Table of ionisation energy, electron affinity and minimum direct gap for films that contain indium

Below are 9 films that contain indium with their ionisation energy, electron affinity and minimum direct gap. The values come from calculations with PBE, run in GPAW. Relaxation of the structures was done earlier, with PBEsol.

```
crystal           crystal structure    film  ionisation energy (eV)  electron affinity (eV)  minimum direct gap (eV)
CsInTe3(010)                 P2_1/c  19.9 Å                   4.262                     3.1                      1.2
AlIn2Sb3(11-20)                P3m1   4.5 Å                   4.723                     3.5                      1.4
MgTiIn2N4(11-20)              P-6m2   3.5 Å                   4.130                     3.5                      0.6
InTlSe2(101)                 I4/mcm  10.4 Å                   4.752                     3.5                      1.3
AlGa2In3P6(100)                  C2  12.0 Å                   5.302                     4.0                      1.3
AlIn5As6(010)                    Cm  12.7 Å                   4.918                     4.1                      0.8
GaInSb2(11-20)                 P3m1   6.7 Å                   4.734                     4.2                      1.0
InN(110)                zinc blende   7.1 Å                   5.258                     4.6                      0.7
In2S3(0001)                    R-3c   8.8 Å                   6.785                     5.0                      1.9
```

The electron affinity is largest for In2S3(0001) (5.0 eV) and smallest for CsInTe3(010) (3.1 eV). The ionisation energy and the electron affinity tend to rise together. A higher ionisation energy mostly goes with a larger electron affinity. AlGa2In3P6(100) is an exception. Its ionisation energy is higher than that of GaInSb2(11-20) (5.302 eV against 4.734 eV). But its electron affinity is smaller: 4.0 eV against 4.2 eV.